For this exercise we took 9 crystals that contain nitrogen and calculated their band gaps with LDA, using FLEUR MaX-R8.1. The results are in the table. Before these calculations, the crystal structures had been relaxed with PBE. The column with the mean atomic mass was taken from the formulas, not from the calculations.

\begin{tabular}{lrrr}
\hline
crystal & structure & mean atomic mass (u) & band gap (eV) \\
\hline
Si3N4 & Fd-3m & 20.0 & 3.198 \\
Ge3N4 & Fd-3m & 39.1 & 1.882 \\
ScAlN2 & P-3m1 & 25.0 & 0.225 \\
Sn3N4 & I-43d & 58.9 & 0.198 \\
Sn3N4 & Fd-3m & 58.9 & 0.183 \\
V4N & Pm-3m & 43.6 & 0.000 \\
ZrHf4C2N3 & Imm2 & 87.1 & 0.000 \\
ZrHf3N2 & Amm2 & 109.1 & 0.000 \\
Hf2Ti2TaN5 & R3m & 70.4 & 0.000 \\
\hline
\end{tabular}

- The band gap decreased steadily along the series Si3N4 3.198 eV, Ge3N4 1.882 eV, Sn3N4 (Fd-3m) 0.183 eV, where one element went down its group of the periodic table.
- When we sorted the crystals by mean atomic mass, the band gap mostly went the other way: where the mean atomic mass was higher, the band gap was usually smaller.
- The trend breaks for Sn3N4 (I-43d) and V4N. Although the mean atomic mass of Sn3N4 (I-43d) is higher (58.9 u, compared with 43.6 u for V4N), the band gap of Sn3N4 (I-43d) is larger (0.198 eV, compared with 0.000 eV).